Below are 9 yttrium vacancies with their maximum shift of a host atom and outward shift of the neighbours, each calculated with r2SCAN+rVV10 using the unnamed code.

| crystal | crystal structure | defect | max. shift of a host atom (Å) | mean outward shift of neighbours (Å) |
|---|---|---|---|---|
| Y3Sc4N7 | C2/m | Y vacancy (site 1 of 2), cell of 41 atoms | 0.232 | 0.15 |
| YTaO4 | P2/c | Y vacancy, cell of 23 atoms | 0.285 | 0.14 |
| Y2CS | R-3m | Y vacancy, cell of 27 atoms | 0.224 | 0.13 |
| LaY3O6 | P3m1 | Y vacancy (site 2 of 3), cell of 29 atoms | 0.602 | 0.18 |
| YNbO4 | C2/c | Y vacancy, cell of 23 atoms | 0.370 | 0.17 |
| Y2Mn2O7 | Fd-3m | Y vacancy, cell of 43 atoms | 0.247 | −0.10 |
| Y2ScAlO6 | R3 | Y vacancy (site 2 of 2), cell of 39 atoms | 0.343 | 0.24 |
| YIr2Si2 | I4/mmm | Y vacancy, cell of 24 atoms | 0.048 | 0.00 |
| YPtBi | half-Heusler | Y vacancy, cell of 23 atoms | 0.105 | 0.07 |

- Crystals with a larger maximum shift of a host atom mostly have a larger outward shift of the neighbours.
- The Y vacancy in Y2Mn2O7 runs against this: its maximum shift of a host atom is larger than that of the Y vacancy in Y2CS (0.247 Å against 0.224 Å), but its outward shift of the neighbours is smaller (−0.10 Å against 0.13 Å).
- The outward shift of the neighbours is largest for the Y vacancy in Y2ScAlO6 (0.24 Å) and smallest for the Y vacancy in Y2Mn2O7 (−0.10 Å).